For 14 films that contain cadmium, the surface energy, band gap and mean nearest-neighbour distance were calculated with LDA in SIESTA and are given in the table.

```json
[
  {"crystal": "MgCdTe2(11-20)", "crystal structure": "P3m1", "film": "6.9 Å", "surface energy (J/m²)": 0.4, "band gap (eV)": 2.3, "mean nearest-neighbour distance (Å)": 2.75},
  {"crystal": "CdS(110)", "crystal structure": "zinc blende", "film": "18.5 Å", "surface energy (J/m²)": 0.6, "band gap (eV)": 1.5, "mean nearest-neighbour distance (Å)": 2.48},
  {"crystal": "Cd2TeSe(100)", "crystal structure": "Pmn2_1", "film": "8.9 Å", "surface energy (J/m²)": 0.4, "band gap (eV)": 1.5, "mean nearest-neighbour distance (Å)": 2.64},
  {"crystal": "CdHgSeS(11-20)", "crystal structure": "P3m1", "film": "4.2 Å", "surface energy (J/m²)": 0.4, "band gap (eV)": 2.1, "mean nearest-neighbour distance (Å)": 2.48},
  {"crystal": "CdHgS2(11-20)", "crystal structure": "R3m", "film": "4.1 Å", "surface energy (J/m²)": 0.5, "band gap (eV)": 1.8, "mean nearest-neighbour distance (Å)": 2.44},
  {"crystal": "Cd2SnO4(010)", "crystal structure": "Pbam", "film": "10.0 Å", "surface energy (J/m²)": 1.3, "band gap (eV)": 0.7, "mean nearest-neighbour distance (Å)": 2.10},
  {"crystal": "ZnCdPt2(110)", "crystal structure": "P4/mmm", "film": "4.1 Å", "surface energy (J/m²)": 2.1, "band gap (eV)": 0.0, "mean nearest-neighbour distance (Å)": 2.66},
  {"crystal": "CdSe(110)", "crystal structure": "zinc blende", "film": "8.6 Å", "surface energy (J/m²)": 0.5, "band gap (eV)": 1.5, "mean nearest-neighbour distance (Å)": 2.59},
  {"crystal": "Cd2NF(11-20)", "crystal structure": "R-3m", "film": "6.9 Å", "surface energy (J/m²)": 1.3, "band gap (eV)": 0.0, "mean nearest-neighbour distance (Å)": 2.24},
  {"crystal": "Cd3Br4F2(100)", "crystal structure": "I4/mmm", "film": "15.8 Å", "surface energy (J/m²)": 0.2, "band gap (eV)": 1.8, "mean nearest-neighbour distance (Å)": 2.39},
  {"crystal": "Zn2CdHg3Te6(010)", "crystal structure": "Cm", "film": "20.1 Å", "surface energy (J/m²)": 0.3, "band gap (eV)": 0.8, "mean nearest-neighbour distance (Å)": 2.68},
  {"crystal": "MgCdTeS(11-20)", "crystal structure": "R3m", "film": "8.6 Å", "surface energy (J/m²)": 0.4, "band gap (eV)": 1.9, "mean nearest-neighbour distance (Å)": 2.51},
  {"crystal": "CdO(001)", "crystal structure": "rock salt", "film": "9.4 Å", "surface energy (J/m²)": 1.0, "band gap (eV)": 0.0, "mean nearest-neighbour distance (Å)": 2.32},
  {"crystal": "MgCdAg2(110)", "crystal structure": "Heusler", "film": "4.7 Å", "surface energy (J/m²)": 1.2, "band gap (eV)": 0.0, "mean nearest-neighbour distance (Å)": 2.81}
]
```

A higher surface energy mostly goes with a smaller band gap in this table. CdHgS2(11-20) and Zn2CdHg3Te6(010) are one exception to this tendency: CdHgS2(11-20) has the higher surface energy (0.5 J/m² against 0.3 J/m²), yet its band gap is larger (1.8 eV against 0.8 eV). ZnCdPt2(110) has the highest surface energy in the set, 2.1 J/m², while Cd3Br4F2(100) has the lowest surface energy, 0.2 J/m².